## Results for crystals of space group P4mm: mean nearest-neighbour distance and net spin moment per atom

Listed below are the mean nearest-neighbour distance and net spin moment per atom of 12 crystals of space group P4mm, each of them calculated at the r2SCAN level with VASP. Calculations of this kind cannot show whether all of these crystals can actually be made, and some of them exist only on paper.

| crystal | mean nearest-neighbour distance (Å) | net moment per atom (μB) |
|---|---|---|
| MnFeNi3Pd3 | 2.561 | 1.27 |
| Ti2Ta2Cu5Ag | 2.631 | 0.09 |
| Mn2AlGaIn2 | 2.683 | 1.14 |
| Fe3Pb | 2.678 | 0.00 |
| Mn2AlGaSn2 | 2.692 | 1.08 |
| FeCoNi3Pd3 | 2.517 | 1.09 |
| MnFe2Co | 2.463 | 2.65 |
| FeCoNiPt | 2.429 | 1.56 |
| CoNi4Pd2Pt | 2.490 | 0.75 |
| MnNi9PdPt | 2.524 | 0.89 |
| Nb3Ru3CN5 | 2.132 | 0.05 |
| Al5CoNi3Cu | 2.476 | 0.08 |

No clear relation between the net spin moment per atom and the mean nearest-neighbour distance emerges from these results. Of all the crystals listed, MnFe2Co shows the largest net spin moment per atom (2.65 μB), while the smallest net spin moment per atom belongs to Fe3Pb (0.00 μB).